### Crystals of space group I-4m2: calculated mean nearest-neighbour distance, maximum atomic spin moment and lattice parameter b

Using VASP with PBE, we calculated the mean nearest-neighbour distance, maximum atomic spin moment and lattice parameter b of 10 crystals of space group I-4m2, and the results are collected in the table.

| crystal | mean nearest-neighbour distance (Å) | max. spin moment of an atom (μB) | b (Å) |
|---|---|---|---|
| VFeO4 | 1.89 | 3.50 | 5.23 |
| TaFeO4 | 1.99 | 3.76 | 5.48 |
| FeSbO4 | 2.00 | 3.77 | 5.53 |
| Li2InFeO4 | 2.09 | 3.85 | 5.99 |
| Li2InFeS4 | 2.48 | 3.41 | 7.38 |
| Li2InFeSe4 | 2.61 | 3.31 | 7.77 |
| BaFeCuAs2 | 2.65 | 2.67 | 5.81 |
| BaFeAuAs2 | 2.75 | 2.85 | 6.01 |
| BaFeAgAs2 | 2.75 | 2.89 | 6.03 |
| BaFeHgAs2 | 2.83 | 2.90 | 6.06 |

Values of maximum atomic spin moment range from 2.67 μB for BaFeCuAs2 up to 3.85 μB for Li2InFeO4. Crystals with a larger maximum atomic spin moment mostly have a smaller mean nearest-neighbour distance, though there are exceptions. Li2InFeO4 and VFeO4 run against this tendency: Li2InFeO4 has the larger maximum atomic spin moment of the two (3.85 μB against 3.50 μB), yet its mean nearest-neighbour distance is larger (2.09 Å against 1.89 Å). Crystals that contain barium, 4 in all, reach a mean maximum atomic spin moment of 2.83 μB. The remaining ones come to 3.60 μB. No monotonic trend in maximum atomic spin moment appears down the group: BaFeCuAs2 2.67 μB, BaFeAgAs2 2.89 μB, BaFeAuAs2 2.85 μB.